Using revTPSS in VASP 6.6.1, we calculated the minimum direct gaps of 17 crystals of four elements, and the results are collected in the table below. Before any of these values were calculated, the structures were relaxed using PBEsol. The mean atomic mass is given by the formula of each crystal, not by the calculations.

| crystal | structure | mean atomic mass (u) | minimum direct gap (eV) |
|---|---|---|---|
| Y2Sc2InN5 | Immm | 45 | 0.655 |
| YSc2InN4 | I-4m2 | 44 | 0.729 |
| YAl2InN4 | Pmmm | 39 | 1.280 |
| Li3InH8N4 | I-4 | 12 | 1.362 |
| Sc3AlIn2N6 | Cm | 40 | 1.524 |
| LaInTeS | R3m | 103 | 1.530 |
| CsGeI2Cl | Pmmm | 99 | 1.983 |
| Hf2SnPbO6 | P4/mmm | 78 | 1.997 |
| Ca2ZrTiO6 | P4/mmm | 32 | 2.052 |
| BaSrTi2O6 | Pm | 42 | 2.445 |
| Li2TaVO6 | R3 | 34 | 2.575 |
| Si2GeSnO8 | Immm | 31 | 2.667 |
| Li2NbVO6 | R3 | 25 | 2.762 |
| Ca2ZrTiO6 | R3m | 32 | 3.012 |
| CsLaMoO5 | P4/nmm | 56 | 3.254 |
| Zr2HfTiO8 | P-42m | 45 | 3.571 |
| Ba2ZrHfO6 | P4/mmm | 64 | 3.608 |

The mean atomic mass and the minimum direct gap show no clear relation to each other here. The minimum direct gap spans the range from 0.655 eV for Y2Sc2InN5 to 3.608 eV for Ba2ZrHfO6.